The data set covers 16 crystals of space group Pm. Their longitudinal speed of sound and shear modulus are computed values, from PBEsol calculations run in the unnamed plane-wave code.

| crystal | longitudinal speed of sound (km/s) | shear modulus (GPa) |
|---|---|---|
| LaBr2Cl | 3.39 | 17.1 |
| SiC3N4 | 12.49 | 197.4 |
| WMoSn2O10 | 2.69 | 11.5 |
| Ga6SbAs2P3 | 5.20 | 44.7 |
| Mg2ZnCdTe4 | 3.50 | 13.7 |
| Sc4GaInN6 | 8.05 | 117.5 |
| Ge5SnN8 | 6.53 | 64.9 |
| Al4Ga2Sb3As2P | 5.00 | 34.8 |
| Al3Ga2InSb6 | 4.23 | 28.0 |
| Bi3Sb | 2.61 | 17.3 |
| Ga3AlN4 | 7.88 | 109.5 |
| Si2GeN4 | 9.51 | 102.9 |
| Al2AsP | 6.65 | 42.5 |
| AlGa3As2P2 | 5.67 | 46.4 |
| MgMnCu4Si2S8 | 5.76 | 29.0 |
| GaIn2B5N8 | 7.51 | 73.8 |

Crystals with a higher longitudinal speed of sound generally also have a higher shear modulus, although the pattern is not without exceptions. The trend does not hold for Mg2ZnCdTe4 and Bi3Sb. Although Mg2ZnCdTe4 has the higher longitudinal speed of sound of the two (3.50 km/s versus 2.61 km/s), its shear modulus of 13.7 GPa is lower than that of Bi3Sb (17.3 GPa). The mean shear modulus is 111.0 GPa for the 6 crystals that contain nitrogen and 28.5 GPa for those that do not. The values of shear modulus span from 11.5 GPa (WMoSn2O10) up to 197.4 GPa (SiC3N4).